### Films with (0001) faces and their calculated mean nearest-neighbour distance, ionisation energy, minimum direct gap and surface energy

The table below lists the mean nearest-neighbour distance, ionisation energy, minimum direct gap and surface energy of 7 films with (0001) faces, calculated with LDA in Quantum ESPRESSO 7.5.

| crystal | crystal structure | film | mean nearest-neighbour distance (Å) | ionisation energy (eV) | minimum direct gap (eV) | surface energy (J/m²) |
|---|---|---|---|---|---|---|
| CdSnO3(0001) | R-3 | 19.7 Å | 2.07 | 6.7 | 1.44 | 0.7 |
| In2O3(0001) | R-3c | 4.8 Å | 2.01 | 5.8 | 1.20 | 1.4 |
| K3P(0001) | P6_3/mmc | 4.9 Å | 3.26 | 2.3 | 0.49 | 0.3 |
| Ge3N4(0001) | P6_3/m | 6.1 Å | 1.77 | 6.5 | 1.25 | 2.3 |
| Si3N4(0001) | P6_3/m | 7.2 Å | 1.67 | 6.0 | 1.91 | 3.1 |
| Te(0001) | P3_121 | 6.0 Å | 3.01 | 5.5 | 1.04 | 0.3 |
| LiNbO3(0001) | R-3 | 9.2 Å | 1.90 | 7.0 | 4.04 | 0.4 |

There is a general tendency for the ionisation energy to be higher in crystals whose minimum direct gap is larger, with some departures. An exception is Si3N4(0001): its minimum direct gap (1.91 eV) is larger than that of CdSnO3(0001) (1.44 eV), yet its ionisation energy (6.0 eV) is lower than that of CdSnO3(0001) (6.7 eV). Averaged over the 3 crystals that contain oxygen, the ionisation energy is 6.5 eV. For the rest of the table the mean is 5.1 eV. The ionisation energy ranges from 2.3 eV for K3P(0001) to 7.0 eV for LiNbO3(0001).